Crystals of space group P1 that contain nitrogen: lattice parameter b and Poisson's ratio

We calculate the lattice parameter b and Poisson's ratio of 10 crystals of space group P1 that contain nitrogen with PET-OMat-S, using UPET 0.3.1, and collect the results in the table below.

```
crystal        b (Å)  Poisson's ratio
Mg4Si3GeN8      5.37            0.242
Y2AlGa3N6       5.88            0.308
MgZnSiGeN4      5.41            0.250
Ta3Nb3P2N4      5.86            0.282
Mg3Si2Ge2SnN8   5.53            0.263
Zn4SiGe2SnN8    5.56            0.258
Mg3ZnGe2Sn2N8   5.73            0.263
HfSi4GeN8       5.84            0.286
Y2Al3GaN6       5.81            0.296
Mg3ZnSi4N8      5.30            0.238
```

For lattice parameter b, the values run between 5.30 Å for Mg3ZnSi4N8 and 5.88 Å for Y2AlGa3N6. In most cases, a larger lattice parameter b goes together with a higher Poisson's ratio.

One departure is seen for Ta3Nb3P2N4, whose lattice parameter b of 5.86 Å is larger than the 5.81 Å of Y2Al3GaN6, while its Poisson's ratio of 0.282 is lower than the 0.296 of Y2Al3GaN6. For the 5 crystals that contain magnesium, the mean lattice parameter b is 5.47 Å. For all others it is 5.79 Å.

Calculations of this kind do not show whether all of these crystals can be made, and some of them exist only on paper.